Calculations with PBEsol, carried out in VASP 6.6.1, yielded the work function and mean nearest-neighbour distance of the 7 films with (100) faces shown in the table.

\begin{tabular}{lrrrr}
\hline
crystal & crystal structure & film & work function (eV) & mean nearest-neighbour distance (Å) \\
\hline
RuO2(100) & – & 9 Å, O at the surface & 5.7 & 1.911 \\
Ti3Nb3Se2O10(100) & – & 10 Å, Se at the surface & 5.1 & 2.024 \\
TiCoSi(100) & Pnma & 9.1 Å & 4.9 & 2.316 \\
Co2Ru(100) & – & 9 Å, Co at the surface & 4.6 & 2.408 \\
Pt4Si2GePb(100) & – & 10 Å, Pb at the surface & 3.9 & 2.465 \\
CdAg3(100) & Pnnm & 7.5 Å & 4.5 & 2.842 \\
BaSrBi(100) & Imm2 & 7.7 Å & 2.5 & 3.464 \\
\hline
\end{tabular}

With 5.7 eV, the work function of RuO2(100) is the largest in the table. That of BaSrBi(100), 2.5 eV, is the smallest. As a rule, crystals whose work function is larger have a smaller mean nearest-neighbour distance. The tendency is not followed by CdAg3(100) and Pt4Si2GePb(100). Although the work function of CdAg3(100) is larger (4.5 eV against 3.9 eV), its mean nearest-neighbour distance is larger than that of Pt4Si2GePb(100) (2.842 Å against 2.465 Å).